## Point defects in crystals that contain silicon: gap between filled and empty levels and maximum atomic spin moment

Below are 7 point defects in crystals that contain silicon. Their gap between filled and empty levels and maximum atomic spin moment come from calculations with TASK in VASP 6.6.1. Before these calculations, the structures had been relaxed with a different method, HSE06.

```json
[
  {"crystal": "MgSiN2", "crystal structure": "Pna2_1", "defect": "Se-doped, cell of 32 atoms", "gap between filled and empty levels (eV)": 1.75, "max. spin moment of an atom (μB)": 0.177},
  {"crystal": "Bi2SiO5", "crystal structure": "Cmc2_1", "defect": "Sb-doped, cell of 32 atoms", "gap between filled and empty levels (eV)": 0.98, "max. spin moment of an atom (μB)": 0.228},
  {"crystal": "HfSiO4", "crystal structure": "I4_1/amd", "defect": "Rh-doped, cell of 48 atoms", "gap between filled and empty levels (eV)": 0.49, "max. spin moment of an atom (μB)": 0.663},
  {"crystal": "SiO2", "crystal structure": "P6_322", "defect": "Br-doped, cell of 36 atoms", "gap between filled and empty levels (eV)": 2.34, "max. spin moment of an atom (μB)": 0.222},
  {"crystal": "CdSiSnO5", "crystal structure": "C2/c", "defect": "Cd vacancy, cell of 47 atoms", "gap between filled and empty levels (eV)": 0.38, "max. spin moment of an atom (μB)": 0.790},
  {"crystal": "Si2SnN4", "crystal structure": "Cc", "defect": "C-doped, cell of 28 atoms", "gap between filled and empty levels (eV)": 1.78, "max. spin moment of an atom (μB)": 0.432},
  {"crystal": "Si3N4", "crystal structure": "P31c", "defect": "Re-doped, cell of 28 atoms", "gap between filled and empty levels (eV)": 0.89, "max. spin moment of an atom (μB)": 0.875}
]
```

The gap between filled and empty levels is largest for Br-doped SiO2, at 2.34 eV. It is smallest for the Cd vacancy in CdSiSnO5, at 0.38 eV. In most cases, a larger gap between filled and empty levels goes with a smaller maximum atomic spin moment. There may be exceptions. Compare Br-doped SiO2 with Se-doped MgSiN2. The gap between filled and empty levels is larger for Br-doped SiO2 (2.34 eV) than for Se-doped MgSiN2 (1.75 eV). But the maximum atomic spin moment of Br-doped SiO2 (0.222 μB) is larger than that of Se-doped MgSiN2 (0.177 μB).